## Transverse speed of sound and effective electron mass, crystals of space group R-3m

17 crystals of space group R-3m. Columns: transverse speed of sound and effective electron mass. Values calculated with PBE, run in the unnamed code.

| crystal | transverse speed of sound (km/s) | electron mass (mₑ) |
|---|---|---|
| GaInN2 | 2.7 | 0.27 |
| Cu3AgO2 | 1.3 | 1.14 |
| SrPbCl4 | 1.7 | 0.77 |
| AgBiO2 | 1.6 | 0.45 |
| LiBiTe2 | 1.6 | 0.16 |
| ZrSn3S8 | 2.4 | 0.48 |
| La4Zr3HfO14 | 3.6 | 1.08 |
| In4Si3GeO14 | 3.7 | 0.24 |
| Sc3GaN4 | 4.8 | 0.35 |
| CdPbSe2 | 1.7 | 0.18 |
| KBiO2 | 2.4 | 0.35 |
| CrAl3Cd2S8 | 3.0 | 0.64 |
| ScAlN2 | 6.0 | 0.36 |
| SiGe3Sn2N8 | 4.4 | 0.15 |
| KBiTe2 | 1.6 | 0.15 |
| Si2Ge3SnN8 | 5.3 | 0.33 |
| AgHF2 | 1.1 | 0.58 |

Checked transverse speed of sound against effective electron mass: no clear connection in these data. 5 crystals contain nitrogen. Their mean transverse speed of sound is 4.6 km/s, against 2.1 km/s for the rest. Of all entries, ScAlN2 has the highest transverse speed of sound and AgHF2 the lowest (6.0 km/s and 1.1 km/s).